The table below lists the minimum optical phonon frequency and density of 16 crystals of four elements, all calculated with PET-OMat-S in UPET 0.3.1.

```
crystal             min. optical phonon at Γ (cm⁻¹)  density (g/cm³)
Sr2PdIrO6 (I4/m)                                −84             7.11
AlIn2Sb2As (P3m1)                                34             4.97
SrZrPd2As2 (R3m)                                 44             6.65
Mg3Zn2Cd3S8 (C2/m)                               12             4.42
Sc2Ga3InN6 (Pm)                                  42             6.29
KCuWN2 (P-4m2)                                   46             6.14
Co5IrWMo (Amm2)                                 112            13.10
MnFeNi5Ir (Pmm2)                                124            10.61
YFe2ReSi2 (Cmmm)                                120             8.21
Nb3CrC2N2 (Cm)                                  174             7.43
Sc2FeRuO6 (R3)                                  171             5.03
Al3B3PN5 (P3m1)                                  90             3.18
Ag3Bi2PS6 (P-3m1)                              −247             6.37
Hf2TiTaSi4 (Pmmm)                               −26             8.77
AlInAsP (R3m)                                    67             4.13
InAu2PdSn4 (P2/m)                                19             9.23
```

Co5IrWMo has the highest density in the table at 13.10 g/cm³, and Al3B3PN5 the lowest at 3.18 g/cm³. Density and minimum optical phonon frequency don't follow each other in any obvious way here. Heads-up on the table: negative phonon frequencies here mean imaginary ones. A structure that has them is not stable in this form.